## Crystals of three elements: formation energy, mean nearest-neighbour distance and density

Here we look at 19 crystals of three elements. Their formation energy, mean nearest-neighbour distance and density were calculated in SevenNet 0.13.0 with SevenNet-0+D3(BJ), and the table below shows the results.

```
crystal    structure  formation energy (eV/atom)  mean nearest-neighbour distance (Å)  density (g/cm³)
SiGeO4          R-3m                      -2.144                                1.652              2.4
SiCO4           F222                      -1.802                                1.454              2.7
BNO4             I-4                      -0.824                                1.395              2.9
Sc2Br3Cl3         R3                      -2.170                                2.549              3.3
AlGaO3            Cc                      -2.431                                1.749              3.5
Mg4CdSe5       I-4m2                      -1.103                                2.571              3.8
MgSiO3          Pnma                      -2.771                                1.836              4.1
Sc4Ti3O12        R-3                      -3.366                                1.994              4.2
Li8PbO6          R-3                      -1.832                                1.928              4.4
Ga2AsP           R3m                      -0.359                                2.377              4.8
Sc6InN7         Immm                      -1.810                                2.230              5.0
TaSbF8          P2/m                      -2.702                                1.960              5.1
SnSiO4        I4_1/a                      -2.181                                1.740              5.9
CdSnO2          I4mm                      -1.189                                2.172              6.1
In2HgSe4         I-4                      -0.456                                2.631              6.2
Ce3ZrO8         C2/c                      -3.500                                2.219              6.9
LaInO3          Imma                      -2.607                                2.200              7.0
Sn3PbO8         Cmmm                      -1.564                                2.089              7.4
Th2SN2        I4/mmm                      -2.011                                2.530              8.9
```

Of all the crystals here, Ga2AsP has the highest formation energy (-0.359 eV/atom), while Ce3ZrO8 has the lowest (-3.500 eV/atom). Knowing the formation energy of a crystal here tells you little about its mean nearest-neighbour distance, since the two show no clear connection. Compare SiCO4 and Sc6InN7: their formation energy is almost the same (-1.802 eV/atom and -1.810 eV/atom), but their mean nearest-neighbour distance clearly differs, 1.454 Å against 2.230 Å.